### Calculated volume per atom and band gap for crystals of space group Cm that contain nitrogen

This table holds calculated volume per atom and band gap for 14 crystals of space group Cm that contain nitrogen. The method was SCAN, and the program VASP 6.6.1.

```
crystal      volume per atom (Å³)  band gap (eV)
Al3Ga2InPN5                12.963          0.000
Al3GaIn4N8                 12.958          1.143
SiGeN2O                    12.875          4.226
AlGa3In2N6                 12.504          1.346
AlGaInN3                   12.310          1.682
Sc3Al2GaN6                 12.143          2.691
Al3GaIn2N6                 12.128          1.895
Al2InN3                    11.947          2.097
ZrHf5C3N3                  11.926          0.000
Al3InN4                    11.565          2.740
Al3Ga2InN6                 11.490          2.371
GaAl3N4                    10.612          4.095
TiWCN                      10.009          0.000
TaVCr3N5                    8.693          0.000
```

No clear connection between the band gap and the volume per atom is apparent in these data.